We calculate the mean nearest-neighbour distance and surface energy of 11 films with (010) faces with PET-OMat-S, using UPET, and collect the results in the table below.

```
crystal            crystal structure    film  mean nearest-neighbour distance (Å)  surface energy (J/m²)
SnSiO4(010)                     Cmmm   6.4 Å                                1.862                   0.89
Bi2Sb2Te3Se3(010)                 Cm   6.3 Å                                2.761                   0.25
ZnGeN2(010)                   P2_1/c  15.9 Å                                1.892                   1.23
CoNiSi2(010)                  Pmn2_1  15.6 Å                                2.280                   2.35
TiSi(010)                       Cmmm   4.1 Å                                2.617                   1.03
SiGeO4(010)                     Cmmm   9.2 Å                                1.813                   1.00
FeCo2Pt3(010)                   C2/m   5.7 Å                                2.629                   2.21
AlGa2N3(010)                    Immm   8.3 Å                                2.068                   0.91
InAlN2(010)                       Cm   8.3 Å                                1.933                   1.55
HfVO4(010)                        Pc   9.9 Å                                1.897                   1.36
TiAl4W(010)                     Amm2   3.9 Å                                2.641                   1.70
```

At the top of the range for mean nearest-neighbour distance stands Bi2Sb2Te3Se3(010) with 2.761 Å. At the bottom stands SiGeO4(010) with 1.813 Å. The mean nearest-neighbour distance does not follow the surface energy in any clear way here.